Overview of the calculated density of states near the Fermi level, density and formation energy of crystals of space group R3m that contain carbon

Calculations with r2SCAN in the unnamed plane-wave code were carried out for 13 crystals of space group R3m that contain carbon. The resulting density of states near the Fermi level, density and formation energy are summarized in the table.

| crystal | DOS within 0.2 eV of the Fermi level (states/eV per atom) | density (g/cm³) | formation energy (eV/atom) |
|---|---|---|---|
| Si5C3 | 0.2 | 3.0 | 0.2052 |
| Ti2AlC | 0.3 | 4.0 | -0.8030 |
| Si3Ge4C | 0.1 | 4.2 | 0.3176 |
| TiAlCN | 0.0 | 4.4 | -1.0042 |
| V2AlC | 0.5 | 4.9 | -0.6050 |
| NbVSiC | 0.9 | 5.9 | -0.4345 |
| MoGeC2 | 0.4 | 6.4 | 0.5400 |
| Nb2AlC | 0.4 | 6.4 | -0.6177 |
| ZrNbC | 0.6 | 7.0 | -0.6267 |
| HfVSiC | 0.5 | 8.2 | -0.5359 |
| TiWSiC | 0.7 | 8.7 | -0.3614 |
| TiTaVC2 | 0.4 | 8.7 | -0.7258 |
| TiWPC | 0.5 | 9.0 | -0.5775 |

The density of states near the Fermi level and the formation energy do not appear to be related in any systematic way here. Averaged over the 4 crystals that contain aluminium, the formation energy is -0.7575 eV/atom. For the other crystals, the average is -0.2443 eV/atom. The highest formation energy in the table is found for MoGeC2 (0.5400 eV/atom), and the lowest formation energy for TiAlCN (-1.0042 eV/atom).